Calculations with PBE in VASP gave volume per atom and density for 15 crystals of space group P-6 that contain silicon, as tabulated below. The mean atomic mass column is derived from the formula and was not calculated.

```
crystal,mean atomic mass (u),volume per atom (Å³),density (g/cm³)
Ti3Si3N8,24.28,12.32,3.27
Si3Ge3N8,29.59,11.60,4.24
Ti3Ni3Si2Ge,49.83,13.49,6.13
Si3Pb3N8,58.42,14.18,6.84
Ni3Pd3Si2Ge,69.35,13.12,8.78
Co3Pd3Si2Ge,69.43,13.08,8.82
Pd4SiGe,87.73,14.91,9.77
Ti3Ir3Si2Ge,94.34,14.91,10.51
Y3Ag3Si2Pb,94.86,21.70,7.26
Ti3Pt3Si2Ge,95.29,15.33,10.33
Al2Ru3W3Si,104.09,14.85,11.64
Hf3Rh3Si2Ge,108.11,16.06,11.18
ZnW6SiSe6,119.31,19.60,10.11
CdW6SiSe6,122.67,20.15,10.11
Pt6SiSn2,159.55,17.17,15.43
```

Volume per atom is largest for Y3Ag3Si2Pb (21.70 Å³) and smallest for Si3Ge3N8 (11.60 Å³). The table shows a tendency for volume per atom to be larger where mean atomic mass is higher.

Compare Hf3Rh3Si2Ge and Y3Ag3Si2Pb: Hf3Rh3Si2Ge has the higher mean atomic mass (108.11 u, 94.86 u), yet its volume per atom of 16.06 Å³ is smaller than that of Y3Ag3Si2Pb, 21.70 Å³. Co3Pd3Si2Ge and Ti3Ni3Si2Ge also break the tendency. Co3Pd3Si2Ge has the higher mean atomic mass of the two, 69.43 u against 49.83 u, but its volume per atom of 13.08 Å³ is smaller than the 13.49 Å³ of Ti3Ni3Si2Ge. For Ti3Ir3Si2Ge and Y3Ag3Si2Pb, mean atomic mass is nearly equal at 94.34 u and 94.86 u, while volume per atom differs clearly, 14.91 Å³ against 21.70 Å³. The 3 crystals that contain nitrogen have a mean volume per atom of 12.70 Å³. The others average 16.20 Å³.